Results for crystals that contain silicon: density, formation energy and volume per atom

For 13 crystals that contain silicon, density, formation energy and volume per atom were calculated with MACE-MPA-0 in MACE and are tabulated below. Mean atomic masses come directly from the formulas, not from the calculations.

| crystal | structure | mean atomic mass (u) | density (g/cm³) | formation energy (eV/atom) | volume per atom (Å³) |
|---|---|---|---|---|---|
| Si5Ge3 | Cm | 44.79 | 3.3 | 0.084 | 22.26 |
| Na2CdSi | F-43m | 46.62 | 3.7 | 0.041 | 20.72 |
| NiSi | zinc blende | 43.39 | 4.2 | 0.272 | 17.13 |
| Si9Pb | C2 | 46.00 | 4.5 | 0.376 | 16.99 |
| CuSiB | P6_3/mmc | 34.15 | 4.8 | 0.374 | 11.84 |
| Mn3FeSi4 | R3 | 41.62 | 6.0 | -0.509 | 11.56 |
| V6NiSi | Pm-3 | 49.05 | 6.4 | -0.298 | 12.64 |
| Ni4Ru4Si5Ge3 | Pm | 62.34 | 7.6 | -0.444 | 13.58 |
| HfSi2 | I4/mmm | 78.22 | 8.1 | -0.322 | 16.08 |
| WMoSi3Ge | Amm2 | 72.78 | 8.7 | -0.322 | 13.94 |
| Ti4Pt4Si3Ge | P-43m | 94.06 | 9.0 | -0.930 | 17.35 |
| CoPt4Ru2Si2Ge2 | P3m1 | 112.98 | 12.3 | -0.245 | 15.31 |
| LuPt2Si2 | I4/mmm | 124.26 | 12.3 | -0.988 | 16.75 |

Crystals whose formation energy is higher tend to have a lower density. Compared with Mn3FeSi4, CoPt4Ru2Si2Ge2 has a higher formation energy (-0.245 eV/atom, -0.509 eV/atom) and still a higher density (12.3 g/cm³, 6.0 g/cm³). The 3 crystals that contain platinum have a mean formation energy of -0.721 eV/atom, the others one of -0.075 eV/atom.